## Calculated band gap and surface energy of films that contain arsenic

This table contains 18 films that contain arsenic together with their band gap and surface energy, each calculated with PBE as implemented in GPAW.

| crystal | crystal structure | film | band gap (eV) | surface energy (J/m²) |
|---|---|---|---|---|
| Na4VSbAs4(010) | I222 | 10.5 Å | 0.00 | 0.49 |
| SrCo2As2(101) | I4/mmm | 7.4 Å | 0.00 | 0.89 |
| GaInSbAs(010) | Pmm2 | 6.6 Å | 0.00 | 0.45 |
| Ga3BiAs2(100) | I-4m2 | 6.3 Å | 0.00 | 0.46 |
| BaPd2As2(100) | I4/mmm | 6.8 Å | 0.00 | 0.68 |
| PtAs2(11-20) | CdI2 type | 7.2 Å | 0.00 | 0.75 |
| Ti2GaAs3(11-20) | P-6m2 | 7.2 Å | 0.00 | 0.73 |
| Al3Ga2Sb3As2(010) | Cm | 6.4 Å | 0.21 | 0.57 |
| CaAl2InAs(11-20) | P3m1 | 4.4 Å | 0.57 | 0.47 |
| Ga5Sb2As3(100) | C2 | 18.8 Å | 0.69 | 0.72 |
| GaAs(10-10) | wurtzite | 10.5 Å | 0.87 | 0.48 |
| GaIn2As3(100) | Imm2 | 8.5 Å | 0.88 | 0.46 |
| AlInAsP(11-20) | R3m | 12.4 Å | 1.08 | 0.52 |
| InAs(10-10) | wurtzite | 3.8 Å | 1.32 | 0.34 |
| AlGaInAs3(010) | Imm2 | 4.2 Å | 1.35 | 0.45 |
| In2BAs3(11-20) | P3m1 | 4.1 Å | 1.47 | 0.14 |
| Al2GaSb2As(11-20) | P3m1 | 4.3 Å | 1.52 | 0.42 |
| AlIn2As2P(11-20) | P3m1 | 4.2 Å | 1.79 | 0.45 |

- For most pairs of crystals in the table, the one with the higher surface energy has the smaller band gap.
- Although the surface energy of AlInAsP(11-20) (0.52 J/m²) is higher than that of GaInSbAs(010) (0.45 J/m²), the band gap of AlInAsP(11-20) (1.08 eV) is larger than that of GaInSbAs(010) (0.00 eV).
- Ga5Sb2As3(100) and Ga3BiAs2(100) also depart from the trend. Ga5Sb2As3(100) has the higher surface energy (0.72 J/m² against 0.46 J/m²) but the larger band gap (0.69 eV against 0.00 eV).
- With 0.89 J/m², the surface energy of SrCo2As2(101) is the highest in the set. With 0.14 J/m², that of In2BAs3(11-20) is the lowest.
- The 8 crystals that contain indium have a mean surface energy of 0.41 J/m², compared with 0.62 J/m² for the others.